The volume per atom, formation energy and density in the following table were computed in VASP 6.6.1 with vdW-DF-cx, for 7 crystals of three elements. I added the mean atomic mass for comparison. It comes from the formula, not from the calculations.

| crystal | structure | volume per atom (Å³) | formation energy (eV/atom) | mean atomic mass (u) | density (g/cm³) |
|---|---|---|---|---|---|
| ZnSiN2 | P-6m2 | 11.5 | 0.2738 | 30.37 | 4.4 |
| Ta3NbC4 | Pmmm | 11.1 | -0.6653 | 85.47 | 12.8 |
| CdPbS2 | P4/mmm | 23.0 | -0.5686 | 95.93 | 6.9 |
| HgPbS2 | P-4m2 | 30.3 | -0.2280 | 117.98 | 6.5 |
| HgPbSe2 | P-4m2 | 34.2 | -0.1486 | 141.43 | 6.9 |
| Pt3Te5Se | R3 | 23.7 | -0.3743 | 144.69 | 10.1 |
| HgPbTe2 | P-4m2 | 40.8 | -0.0155 | 165.75 | 6.7 |

Of all the crystals here, ZnSiN2 has the highest formation energy (0.2738 eV/atom), while Ta3NbC4 has the lowest (-0.6653 eV/atom). On the whole, the density tends to be lower where the formation energy is higher. Compare HgPbSe2 and HgPbS2: the formation energy is higher for HgPbSe2 (-0.1486 eV/atom, against -0.2280 eV/atom), but the density is higher (6.9 g/cm³, against 6.5 g/cm³). The formation energy rises steadily along the series HgPbS2 -0.2280 eV/atom, HgPbSe2 -0.1486 eV/atom, HgPbTe2 -0.0155 eV/atom, in which one element descends its group of the periodic table.